### Crystals of space group Pmn2_1: Debye temperature, maximum zone-centre phonon frequency without LO shift and mean nearest-neighbour distance

Using SevenNet with SevenNet-l3i5, we computed the Debye temperature, maximum zone-centre phonon frequency without LO shift and mean nearest-neighbour distance of 9 crystals of space group Pmn2_1. The results are listed in the table.

| crystal | elastic Debye temperature (K) | max. phonon at Γ, no LO shift (cm⁻¹) | mean nearest-neighbour distance (Å) |
|---|---|---|---|
| ZrNiSi2 | 353.08 | 415.38 | 2.471 |
| Si2Ge3Sn | 291.97 | 425.86 | 2.446 |
| Cu2HgSiO4 | 277.69 | 886.13 | 1.819 |
| Ti2NiPtSi2 | 399.97 | 413.40 | 2.453 |
| ZrGeO4 | 607.52 | 750.65 | 1.969 |
| GaAlSb2 | 203.16 | 276.65 | 2.679 |
| LaAlNiSb | 243.55 | 331.75 | 2.686 |
| SrCaH4 | 416.04 | 1121.20 | 2.352 |
| Ni2PI | 217.97 | 333.35 | 2.320 |

The highest Debye temperature in the table was found for ZrGeO4, at 607.52 K, while the lowest Debye temperature was that of GaAlSb2, at 203.16 K. I found that a higher maximum zone-centre phonon frequency without LO shift usually went together with a higher Debye temperature. The trend was broken by Cu2HgSiO4 and Ti2NiPtSi2: although the maximum zone-centre phonon frequency without LO shift of Cu2HgSiO4 (886.13 cm⁻¹) was higher than that of Ti2NiPtSi2 (413.40 cm⁻¹), its Debye temperature (277.69 K) was lower than that of Ti2NiPtSi2 (399.97 K).